**Table of band gap and volume per atom for crystals that contain oxygen**

Below are PBEsol+U values of band gap and volume per atom for 12 crystals that contain oxygen, all calculated with SIESTA.

\begin{tabular}{lrrr}
\hline
crystal & structure & band gap (eV) & volume per atom (Å³) \\
\hline
V2O5 & C2/c & 1.372 & 10.1 \\
Ba2TiSnO6 & Fm-3m & 2.570 & 13.6 \\
TaVO5 & P2\_1/m & 1.606 & 12.8 \\
AlGaCu2O4 & P-3m1 & 1.489 & 10.6 \\
GeO2 & rutile & 0.931 & 9.7 \\
Ti2N2O & Cmc2\_1 & 2.195 & 16.7 \\
Sr2TiSnO6 & I4/m & 2.865 & 12.7 \\
TaNbO5 & Cm & 1.844 & 13.8 \\
Ba2SrTi3O9 & Cmmm & 2.083 & 12.5 \\
Ba2HfTiO6 & Fm-3m & 2.665 & 13.6 \\
KLaTi2O6 & I-42m & 2.273 & 11.9 \\
HfSi3O8 & R3m & 4.869 & 20.0 \\
\hline
\end{tabular}

- Across the table, a larger band gap and a larger volume per atom generally occur together.
- Sr2TiSnO6 runs against this trend: its band gap is larger than that of Ti2N2O (2.865 eV against 2.195 eV), yet its volume per atom is smaller (12.7 Å³ against 16.7 Å³).
- Values of volume per atom range from 9.7 Å³ for GeO2 to 20.0 Å³ for HfSi3O8.